Electron affinity, ionisation energy and minimum direct gap of films with (11-20) faces

The following table holds calculated values. It gives the electron affinity, ionisation energy and minimum direct gap for 9 films with (11-20) faces. The calculations used HSE06@PBE in GPAW. The structures used here were not relaxed with the same method. Their relaxation had been done with PBEsol.

<table>
<tr><th>crystal</th><th>crystal structure</th><th>film</th><th>electron affinity (eV)</th><th>ionisation energy (eV)</th><th>minimum direct gap (eV)</th></tr>
<tr><td>AlBP2(11-20)</td><td>P3m1</td><td>7.0 Å</td><td>3.75</td><td>5.652</td><td>1.93</td></tr>
<tr><td>Zn2TeS(11-20)</td><td>R3m</td><td>6.1 Å</td><td>3.49</td><td>6.065</td><td>2.75</td></tr>
<tr><td>AlGa2AsP2(11-20)</td><td>P3m1</td><td>3.9 Å</td><td>3.46</td><td>6.032</td><td>2.73</td></tr>
<tr><td>ZnCdTe2(11-20)</td><td>R3m</td><td>6.6 Å</td><td>3.42</td><td>5.669</td><td>2.38</td></tr>
<tr><td>Zn2PI(11-20)</td><td>P3m1</td><td>6.1 Å</td><td>3.22</td><td>6.117</td><td>3.00</td></tr>
<tr><td>LaAlH6(11-20)</td><td>R-3m</td><td>16.1 Å</td><td>2.69</td><td>5.891</td><td>3.79</td></tr>
<tr><td>Si(11-20)</td><td>P6_3/mmc</td><td>3.8 Å, H-capped</td><td>2.25</td><td>6.085</td><td>3.94</td></tr>
<tr><td>NaYSO(11-20)</td><td>P3m1</td><td>4.2 Å</td><td>1.95</td><td>5.744</td><td>3.96</td></tr>
<tr><td>SnC(11-20)</td><td>wurtzite</td><td>7.1 Å, H-capped</td><td>1.75</td><td>5.252</td><td>3.50</td></tr>
</table>

Among these crystals, the electron affinity is largest for AlBP2(11-20) (3.75 eV). It is smallest for SnC(11-20) (1.75 eV). As a rule, a larger electron affinity goes with a smaller minimum direct gap in this table. Zn2TeS(11-20) and ZnCdTe2(11-20) form an exception. Zn2TeS(11-20) has the larger electron affinity of the two, with 3.49 eV against 3.42 eV. Its minimum direct gap, however, is larger, with 2.75 eV against 2.38 eV. 3 crystals in the table contain phosphorus. Their mean electron affinity is 3.48 eV. The mean for the other crystals is 2.59 eV.